**Table of shear modulus, elastic constant C11 and formation energy for crystals that contain nitrogen**

Using MACE-MPA-0 as implemented in MACE 0.3.16, the shear modulus, elastic constant C11 and formation energy of 7 crystals that contain nitrogen were calculated. The results are shown below.

```
crystal     structure  shear modulus (GPa)  C11 (GPa)  formation energy (eV/atom)
HfSi5N8          R-3m                  203     565.43                      −0.922
ZrHf2WN4         P3m1                  128     429.78                      −1.353
Ti8Al2C3N3      P-3m1                  136     403.04                      −1.173
Cr3GaN          Pm-3m                   75     351.94                      −0.280
ZnFe3N          Pm-3m                   80     273.10                      −0.146
Ni4N            P-43m                   15     191.27                       0.219
Mg2Co2N        P4/mmm                   45     161.88                       0.006
```

The shear modulus ranges from 15 GPa for Ni4N to 203 GPa for HfSi5N8. Crystals with a higher shear modulus mostly also have a higher elastic constant C11. Ti8Al2C3N3 goes against this trend. Its shear modulus is higher than that of ZrHf2WN4, 136 GPa against 128 GPa. Yet its elastic constant C11 is lower, 403.04 GPa against 429.78 GPa.